Results for crystals that contain niobium: density, formation energy and mean nearest-neighbour distance

For 10 crystals that contain niobium we calculated density, formation energy and mean nearest-neighbour distance with PET-OMat-S, using UPET, and collected the results in the table. The mean atomic mass is not a result of the calculations. It follows directly from the formula.

| crystal | structure | mean atomic mass (u) | density (g/cm³) | formation energy (eV/atom) | mean nearest-neighbour distance (Å) |
|---|---|---|---|---|---|
| Ta2Nb2WMoN6 | P-6 | 75.96 | 11.069 | -0.7977 | 2.07 |
| ZrNb3C2 | Cm | 65.66 | 7.304 | -0.5178 | 2.22 |
| Ta5NbCo2S12 | P321 | 75.01 | 7.362 | -0.9973 | 2.38 |
| Nb5Mn5Si6 | P31m | 56.73 | 6.501 | -0.4220 | 2.49 |
| Li2ScNbRh4 | R-3m | 70.42 | 7.961 | -0.5284 | 2.62 |
| Nb5Mo3 | R32 | 94.05 | 8.831 | 0.0820 | 2.66 |
| ZrNbGe2 | Immm | 82.35 | 7.491 | -0.4110 | 2.70 |
| NbGeSb | P4/nmm | 95.77 | 8.149 | -0.3339 | 2.78 |
| TiNbAl2 | P4/mmm | 48.68 | 4.869 | -0.3555 | 2.84 |
| Nb3Ge | Cu3Au type | 87.84 | 8.375 | -0.1813 | 2.91 |

The mean nearest-neighbour distance and the formation energy tend to rise together: a larger mean nearest-neighbour distance usually comes with a higher formation energy. An exception appears with TiNbAl2 (mean nearest-neighbour distance 2.84 Å, formation energy -0.3555 eV/atom) and Nb5Mo3 (mean nearest-neighbour distance 2.66 Å, formation energy 0.0820 eV/atom): the crystal with the larger mean nearest-neighbour distance, TiNbAl2, has the lower formation energy. The largest mean nearest-neighbour distance in the table belongs to Nb3Ge, at 2.91 Å. At the other end is Ta2Nb2WMoN6, with 2.07 Å.